The following table collects calculated density and volume per atom for 11 crystals that contain arsenic. We obtain them with LDA in VASP. Unlike the other columns, the mean atomic mass comes from the formula alone, not from the calculations.

\begin{tabular}{lrrr}
\hline
crystal & density (g/cm³) & mean atomic mass (u) & volume per atom (Å³) \\
\hline
AlB3As4 (P-43m) & 4.78 & 44.9 & 15.597 \\
InBAsN (P-6m2) & 5.01 & 53.6 & 17.787 \\
SrMn2As2 (P-3m1) & 6.18 & 69.5 & 18.672 \\
Cu3AsSe3S (R3m) & 5.64 & 66.8 & 19.678 \\
Al5SbAs2P2 (I-4m2) & 3.44 & 46.8 & 22.644 \\
GaInAsP (R3m) & 5.14 & 72.6 & 23.456 \\
TiCdAsP (R3m) & 4.70 & 66.5 & 23.492 \\
AlInAsP (P3m1) & 4.36 & 61.9 & 23.563 \\
AlGaIn2As4 (Pmm2) & 5.25 & 78.3 & 24.755 \\
Ga4In2Sb3As3 (P3m1) & 5.68 & 91.5 & 26.745 \\
In4Sb2AsP (Ama2) & 5.65 & 101.1 & 29.720 \\
\hline
\end{tabular}

The smallest volume per atom belongs to AlB3As4 (15.597 Å³), the largest volume per atom to In4Sb2AsP (29.720 Å³). As a rule, the mean atomic mass is higher where the volume per atom is larger. Compare AlInAsP with SrMn2As2: the volume per atom is 23.563 Å³ for AlInAsP and 18.672 Å³ for SrMn2As2, while the mean atomic mass is 61.9 u and 69.5 u. So the crystal with the larger volume per atom here has the lower mean atomic mass. On average, the volume per atom is 26.370 Å³ for the 3 crystals that contain antimony and 20.875 Å³ for the rest.